### Crystals of space group P2: volume per atom, band gap, lattice parameter c and density

Listed here are 6 crystals of space group P2 together with their volume per atom, band gap, lattice parameter c and density, each obtained from an r2SCAN+D3(BJ) calculation in VASP.

\begin{tabular}{lrrrr}
\hline
crystal & volume per atom (Å³) & band gap (eV) & c (Å) & density (g/cm³) \\
\hline
ZrHf2TiSe8 & 24.4 & 0.39 & 6.42 & 6.4 \\
Hg4TeSO8 & 17.8 & 1.50 & 8.53 & 7.2 \\
ZrTiCl8 & 25.9 & 2.75 & 6.19 & 2.7 \\
HfSnCl8 & 26.8 & 2.94 & 6.29 & 3.6 \\
ZrHfBr8 & 32.3 & 3.15 & 6.69 & 4.7 \\
ZrHfCl8 & 27.1 & 4.00 & 6.30 & 3.4 \\
\hline
\end{tabular}

The density is highest for Hg4TeSO8 and lowest for ZrTiCl8, with values of 7.2 g/cm³ and 2.7 g/cm³. Crystals with a larger lattice parameter c mostly also have a higher density. For ZrHfBr8 (lattice parameter c 6.69 Å, density 4.7 g/cm³) and ZrHf2TiSe8 (lattice parameter c 6.42 Å, density 6.4 g/cm³), the tendency fails: the larger lattice parameter c belongs to ZrHfBr8, yet its density is lower. For the 3 crystals in the table that contain chlorine, the mean density comes to 3.2 g/cm³. The remaining crystals have a mean of 6.1 g/cm³.